**Calculated distance to the site's neighbours, change in volume per atom and substitution energy for tantalum-doped crystals**

Below are 9 tantalum-doped crystals with their distance to the site's neighbours, change in volume per atom and substitution energy. All values were calculated in UPET 0.3.1 at the PET-OMat-S level.

```
crystal  crystal structure                      defect  mean distance to neighbours (Å)  change in volume (%)  substitution energy (eV)
WN                 WC type  Ta-doped, cell of 36 atoms                            2.217                 0.374                      -2.1
ThWB4                 Cmmm  Ta-doped, cell of 24 atoms                            2.467                 0.705                      -0.4
NbSiC2                P3m1  Ta-doped, cell of 32 atoms                            2.079                -0.078                      -0.3
TiC              rock salt  Ta-doped, cell of 32 atoms                            2.187                 0.695                      -0.2
Zr3VN4               Pm-3m  Ta-doped, cell of 32 atoms                            2.251                 0.541                      -0.1
Ti3Cu           Cu3Au type  Ta-doped, cell of 32 atoms                            2.819                 0.166                       0.1
CdGeP2               I-42d  Ta-doped, cell of 32 atoms                            2.399                 0.925                       0.3
TiO2              I4_1/amd  Ta-doped, cell of 30 atoms                            1.991                 1.576                       0.4
Zr3HfN4              Pm-3m  Ta-doped, cell of 32 atoms                            2.296                -0.547                       1.8
```

The change in volume per atom does not follow the distance to the site's neighbours in any obvious way across these crystals. Split by whether they contain nitrogen: 3 crystals do, with a mean change in volume per atom of 0.123 %, and the rest average 0.665 %.